### Computed minimum direct gap and mean nearest-neighbour distance for a set of films that contain oxygen

We report the minimum direct gap and mean nearest-neighbour distance of 10 films that contain oxygen, calculated at the PBE level with Quantum ESPRESSO.

```
crystal          crystal structure                    film  minimum direct gap (eV)  mean nearest-neighbour distance (Å)
InGaZnO4(11-20)                R3m                   8.4 Å                     1.44                               1.9678
LiGeBO4(100)                   I-4                   9.1 Å                     3.37                               1.5779
TiO2(100)                        –  14 Å, O at the surface                     2.22                               1.8725
CaV2O6(110)                   C2/m                   3.5 Å                     2.66                               1.7616
ScAlO3(001)                   C2/m                  17.3 Å                     3.41                               1.8313
TaNbO5(100)                 Pmn2_1                   5.8 Å                     2.54                               1.8770
ZrTiO4(001)                   P2/c                  10.3 Å                     2.34                               1.9355
LaAsO3(001)                 P2_1/m                  18.2 Å                     2.73                               1.9510
ZrHfO4(010)                 P2_1/m                   7.2 Å                     3.70                               2.0178
Cu2O(111)                    Pn-3m                  10.0 Å                     0.51                               1.8583
```

The mean nearest-neighbour distance and the minimum direct gap do not appear to be related in any systematic way here. TiO2(100) and Cu2O(111) have nearly the same mean nearest-neighbour distance (1.8725 Å and 1.8583 Å) but clearly different values of the minimum direct gap (2.22 eV and 0.51 eV).